Ionisation energy, electron affinity and minimum direct gap for sheets that contain sulfur

The data cover 10 sheets that contain sulfur. Their ionisation energy, electron affinity and minimum direct gap were computed in VASP at the HSE06 level. A prior relaxation with rev-vdW-DF2 provided the structures for these calculations.

| crystal | form | ionisation energy (eV) | electron affinity (eV) | minimum direct gap (eV) |
|---|---|---|---|---|
| Ge4Te2SeS | 2 layers | 4.7 | 3.64 | 1.050 |
| PbSnS2 | 2 layers | 4.2 | 2.51 | 1.911 |
| GeSnS3 | 2 layers | 6.0 | 3.63 | 2.347 |
| WS2 | single layer | 6.1 | 3.70 | 2.365 |
| TiS2 | 4 layers | 6.8 | 5.83 | 1.721 |
| Mo2SeS3 | 2 layers | 6.1 | 4.28 | 2.022 |
| HfSnS4 | single layer | 7.2 | 6.09 | 1.886 |
| Ge4SeS3 | single layer | 4.9 | 3.14 | 1.825 |
| GeS | 2 layers | 5.3 | 3.19 | 2.168 |
| Sc2Ge2S5 | single layer | 6.3 | 4.81 | 1.484 |

Among these crystals, the electron affinity is largest for HfSnS4 (6.09 eV). It is smallest for PbSnS2 (2.51 eV). A higher ionisation energy tends to go with a larger electron affinity. The rule does not hold for every pair. GeS and Ge4Te2SeS form an exception. The ionisation energy of GeS is 5.3 eV, against 4.7 eV for Ge4Te2SeS. The electron affinity of GeS is 3.19 eV, which is smaller than the 3.64 eV of Ge4Te2SeS.